### A table of crystals that contain sodium with their formation energy, elastic constant C44 and longitudinal speed of sound

Each row is one of 11 crystals that contain sodium. The formation energy, elastic constant C44 and longitudinal speed of sound come from calculations with PBE. The program was VASP.

```
crystal    structure  formation energy (eV/atom)  C44 (GPa)  longitudinal speed of sound (km/s)
NaLaSbI       P4/mmm                     -1.1769         11                                3.45
NaNbO3           R-3                     -2.5570         26                                5.60
Na2CdSi        F-43m                      0.0352         16                                3.79
NaBeAs      P6_3/mmc                     -0.3948         17                                5.35
NaCuHg         P-6m2                      0.0472         13                                2.44
NaLaSn2O6     P4/mmm                     -2.0738         61                                6.37
Na3As       P6_3/mmc                     -0.4198         10                                4.16
KNaTa2O6      P4/mmm                     -2.6633         83                                7.15
NaInSe        P4/mmm                     -0.4652          4                                2.92
NaAgTe        P4/nmm                     -0.5484         12                                2.86
NaLaSO        P4/nmm                     -2.3165         14                                4.59
```

Compare the elastic constant C44 with the longitudinal speed of sound. In most cases the crystal whose elastic constant C44 is higher also has the higher longitudinal speed of sound. NaCuHg is an exception. Its elastic constant C44 is higher than that of Na3As (13 GPa against 10 GPa). Yet its longitudinal speed of sound is lower: 2.44 km/s against 4.16 km/s. KNaTa2O6 has the highest longitudinal speed of sound in the table, at 7.15 km/s. NaCuHg has the lowest longitudinal speed of sound, at 2.44 km/s.